Comparison of point defects in crystals that contain oxygen by maximum gap near the Fermi level and outward shift of the neighbours

We calculated the maximum gap near the Fermi level and outward shift of the neighbours of 11 point defects in crystals that contain oxygen with PBE+D3(BJ) in VASP 6.6.1 and list the results below.

```
crystal    crystal structure                                                                        defect  max. gap near the Fermi level (eV)  mean outward shift of neighbours (Å)
HgO                   P3_221        O vacancy, −0.75% biaxial strain in the (0001) plane, cell of 23 atoms                                 1.4                                -0.300
ZnAl2SiO6              P-3m1                                           Al-on-Zn antisite, cell of 40 atoms                                 2.4                                -0.152
SnPbO2                P4/nmm                                           Sn-on-Pb antisite, cell of 32 atoms                                 0.5                                -0.060
CeZrS2O2                 R3m                                                  Ce vacancy, cell of 23 atoms                                 0.8                                 0.136
WMoO4                  P-6m2                                            Mo-on-W antisite, cell of 24 atoms                                 0.5                                 0.007
Ge2CO2                 I-4m2                                            Ge-on-C antisite, cell of 25 atoms                                 0.4                                 0.325
HfO2               CdI2 type                                                   O vacancy, cell of 26 atoms                                 2.8                                 0.013
MgSiO3                   R3c                                                  Si vacancy, cell of 39 atoms                                 5.3                                 0.192
V2O5                  P2_1/m                                     V vacancy (9-fold site), cell of 27 atoms                                 0.9                                -0.735
NiO2                   P-3m1         O vacancy, −0.5% biaxial strain in the (0001) plane, cell of 26 atoms                                 0.5                                -0.011
LiInO2                P4/nmm  In-on-Li antisite, +1.5% biaxial strain in the (001) plane, cell of 32 atoms                                 1.1                                 0.112
```

Among these crystals, the outward shift of the neighbours is largest for the Ge-on-C antisite in Ge2CO2 (0.325 Å) and smallest for the V vacancy in V2O5 (-0.735 Å). No consistent trend links the outward shift of the neighbours to the maximum gap near the Fermi level here.